# Volume per atom, bulk modulus, longitudinal speed of sound and shear modulus of crystals that contain sodium

Here we compare 10 crystals that contain sodium by their volume per atom, bulk modulus, longitudinal speed of sound and shear modulus. Every value comes from a SevenNet-l3i5 calculation in SevenNet.

```
crystal     structure  volume per atom (Å³)  bulk modulus (GPa)  longitudinal speed of sound (km/s)  shear modulus (GPa)
Na2ZnTe2       P2_1/c                 30.66               19.62                                 2.7                  7.5
Na3Co3GeO8       P2/m                 10.51              109.81                                 6.0                 43.7
NaBeAs       P6_3/mmc                 19.13               43.00                                 4.9                 24.4
NaLiTaNbO6         C2                 13.48               65.22                                 4.4                 21.4
Na2TeO4          Fddd                 16.17               28.56                                 3.6                 12.8
NaLiSe2      P6_3/mmc                 22.84               22.00                                 2.9                  4.4
NaAuO          P4/mmm                 16.05               52.87                                 3.3                 26.6
NaLiTa2O6         R32                 11.63              134.18                                 5.9                 79.6
BaNaVF6          P312                 17.27               44.82                                 4.4                 17.0
Na2CuO2        I4/mmm                 14.46               43.01                                 4.7                 22.6
```

Sort the crystals by volume per atom, and their bulk moduli mostly run the other way. The trend does not hold for NaBeAs and Na2TeO4. The volume per atom of NaBeAs (19.13 Å³) exceeds that of Na2TeO4 (16.17 Å³), while the bulk modulus of NaBeAs (43.00 GPa) is higher than the 28.56 GPa of Na2TeO4. The largest volume per atom belongs to Na2ZnTe2 (30.66 Å³) and the smallest to Na3Co3GeO8 (10.51 Å³). The 6 crystals that contain oxygen have a mean volume per atom of 13.72 Å³, while the others average 22.48 Å³.